What follows are the calculated density and volume per atom of 9 crystals of four elements. The method was PET-MAD-S 1.6, and the program was UPET 0.3.1. The mean atomic mass needs no simulation. Each formula determines it.

| crystal | density (g/cm³) | volume per atom (Å³) | mean atomic mass (u) |
|---|---|---|---|
| LuScAl2O6 (P2_1/c) | 5.6 | 11.014 | 36.99 |
| V2CoNiSi8 (R3m) | 4.4 | 13.815 | 37.02 |
| AlGaInN3 (Pmm2) | 5.7 | 12.276 | 42.26 |
| Cr2AgBiO8 (I-4) | 6.1 | 12.484 | 45.74 |
| Li2CdSnS4 (Pmn2_1) | 3.4 | 22.830 | 46.66 |
| ZnCd2Br4F2 (Pmmm) | 4.2 | 28.655 | 71.98 |
| MgZn3CdSe5 (R3m) | 4.9 | 24.615 | 72.77 |
| NiRuSiSn (Pmn2_1) | 8.2 | 15.501 | 76.64 |
| MgTiNi2Bi2 (R3m) | 8.9 | 18.997 | 101.25 |

The volume per atom is largest for ZnCd2Br4F2 (28.655 Å³) and smallest for LuScAl2O6 (11.014 Å³). The volume per atom and the mean atomic mass mostly move together. A larger volume per atom usually comes with a higher mean atomic mass. The tendency does not hold for ZnCd2Br4F2 and MgTiNi2Bi2. Of the two, ZnCd2Br4F2 has the larger volume per atom, at 28.655 Å³ compared with 18.997 Å³. But its mean atomic mass of 71.98 u is lower than the 101.25 u of MgTiNi2Bi2. The 3 crystals that contain cadmium have a mean volume per atom of 25.367 Å³. The others average 14.014 Å³.